Using PBEsol in VASP, we calculated the mean nearest-neighbour distance and density of 18 crystals that contain antimony, and the results are listed below. For mean atomic mass, the formula is all that is needed, so this column is not a calculated property.

| crystal | structure | mean atomic mass (u) | mean nearest-neighbour distance (Å) | density (g/cm³) |
|---|---|---|---|---|
| Al4Ga2Sb5N | P3m1 | 73 | 2.48 | 4.61 |
| In4B2Sb3P3 | P3m1 | 78 | 2.39 | 5.37 |
| TaBi2SbO10 | P4mm | 63 | 1.95 | 5.03 |
| Ni2Au7Sn2Sb | P-3m1 | 155 | 2.63 | 13.54 |
| KLaSb | Imm2 | 100 | 3.30 | 4.77 |
| Cu3SbTe4 | Fmm2 | 103 | 2.57 | 6.27 |
| Mg4SbI2N | I-4m2 | 61 | 2.51 | 4.33 |
| Ga3SbPN | Cm | 63 | 2.15 | 5.49 |
| AlCuSb2P2 | C2 | 66 | 2.39 | 5.26 |
| Ga2Sb5N7 | R3m | 60 | 2.07 | 5.72 |
| Li2Fe2SbP | P4mm | 46 | 2.41 | 5.17 |
| In2SbAs | P-6m2 | 107 | 2.90 | 6.99 |
| InNi2Sb | P4/mmm | 88 | 2.73 | 9.36 |
| BaSrHgSb2 | P3m1 | 134 | 3.17 | 6.43 |
| ZnSiSb2 | I-42d | 84 | 2.60 | 5.15 |
| Ge2Sb2Te4Se | Cm | 109 | 2.80 | 6.20 |
| AlSbP2F2 | P2/m | 41 | 2.05 | 3.69 |
| Ga2InSbN2 | P3m1 | 67 | 2.12 | 6.68 |

At the top end of the mean nearest-neighbour distance range sits KLaSb with 3.30 Å, and at the bottom end sits TaBi2SbO10 with 1.95 Å. In most cases, the crystals with a larger mean nearest-neighbour distance also show a higher mean atomic mass. Exceptions exist. Take KLaSb: its mean nearest-neighbour distance, 3.30 Å, is larger than that of Ni2Au7Sn2Sb, 2.63 Å. Yet its mean atomic mass, 100 u, is lower than that of Ni2Au7Sn2Sb, 155 u.

Calculations of this kind say nothing about whether all these crystals can be made. Some of them exist only as predictions.